### Table of Young's modulus and Poisson's ratio for crystals that contain iron

In this exercise we work with 15 crystals that contain iron, whose Young's modulus and Poisson's ratio were computed at the MEAM level in LAMMPS.

| crystal | structure | Young's modulus (GPa) | Poisson's ratio |
|---|---|---|---|
| Mn2FeCo5 | I4/mmm | 128 | 0.390 |
| FePd | WC type | 123 | 0.381 |
| MnFeCo2 | P4/mmm | 155 | 0.367 |
| Fe4Ni | R-3m | 142 | 0.365 |
| Fe7Co4Ni3 | P4/mmm | 167 | 0.360 |
| Fe4Co3Ni | Cmmm | 187 | 0.351 |
| MnFeCoNi | P2/m | 174 | 0.342 |
| FeCoNi | I4mm | 188 | 0.338 |
| Fe2CoNi2 | I4mm | 188 | 0.334 |
| MnFeCoNi2 | Pc | 183 | 0.331 |
| FeCo2Ni2 | I4/mmm | 226 | 0.328 |
| MnFeNi6 | Pmm2 | 196 | 0.317 |
| Mn2FeCo2Ni7 | Pm | 204 | 0.316 |
| MnFe3Ni8 | C2/m | 210 | 0.304 |
| MnFe2Ni9 | P-3m1 | 215 | 0.303 |

As a rule, though not without exceptions, a higher Poisson's ratio goes with a lower Young's modulus in this table. FeCoNi runs against this trend. Its Poisson's ratio is higher than that of MnFeCoNi2 (0.338 against 0.331), yet its Young's modulus is higher (188 GPa against 183 GPa). Another exception appears with FeCo2Ni2 and Mn2FeCo2Ni7: FeCo2Ni2 has the higher Poisson's ratio (0.328 against 0.316), yet its Young's modulus is higher than that of Mn2FeCo2Ni7 (226 GPa against 204 GPa). The Young's modulus ranges from 123 GPa for FePd up to 226 GPa for FeCo2Ni2. Both MnFeCoNi2 and FeCo2Ni2 have close values of Poisson's ratio (0.331 and 0.328), yet MnFeCoNi2 has a Young's modulus of 183 GPa and FeCo2Ni2 one of 226 GPa. If only the 12 crystals that contain nickel are taken, the mean Young's modulus is 190 GPa. Without them it is 135 GPa.